### Calculated mean nearest-neighbour distance, density and formation energy of crystals of space group R3m that contain selenium

Here we compare 13 crystals of space group R3m that contain selenium in terms of their mean nearest-neighbour distance, density and formation energy. The values were computed with r2SCAN, using the unnamed code. Only the mean atomic mass is not a calculated quantity here. It is determined by the chemical formula.

```
crystal     mean nearest-neighbour distance (Å)  density (g/cm³)  mean atomic mass (u)  formation energy (eV/atom)
Be3CdSeS3                                2.1800            3.736                  39.3                      -0.939
MgZn3SeS3                                2.3729            3.891                  49.4                      -1.105
Cu3AsSeS3                                2.2870            4.824                  55.1                      -0.260
Al4HgAs4Se                               2.4556            4.769                  68.7                      -0.565
Cd5TeSeS3                                2.5900            5.154                  86.5                      -0.731
Sn4Se7S                                  2.6790            5.472                  88.3                      -0.429
Zn5Te4Se                                 2.5862            5.556                  91.6                      -0.603
CdNiTeSe                                 2.4348            6.111                  94.4                      -0.313
MnCd4Te4Se                               2.7551            5.460                 109.4                      -0.596
HgCdSe2                                  2.6626            6.697                 117.7                      -0.506
InPbAsSe                                 2.7331            5.860                 119.0                      -0.328
Cd4HgTe4Se                               2.7828            6.060                 124.0                      -0.519
Hg5Te2Se2S                               2.6771            7.720                 144.8                      -0.200
```

In this set, no crystal exceeds Hg5Te2Se2S in formation energy (-0.200 eV/atom), and none falls below MgZn3SeS3 (-1.105 eV/atom). The formation energy and the density broadly go together: where the formation energy is higher, the density is usually higher as well. One exception is Cu3AsSeS3: its formation energy of -0.260 eV/atom is higher than that of Cd4HgTe4Se (-0.519 eV/atom), but its density, 4.824 g/cm³, is lower than the 6.060 g/cm³ of Cd4HgTe4Se.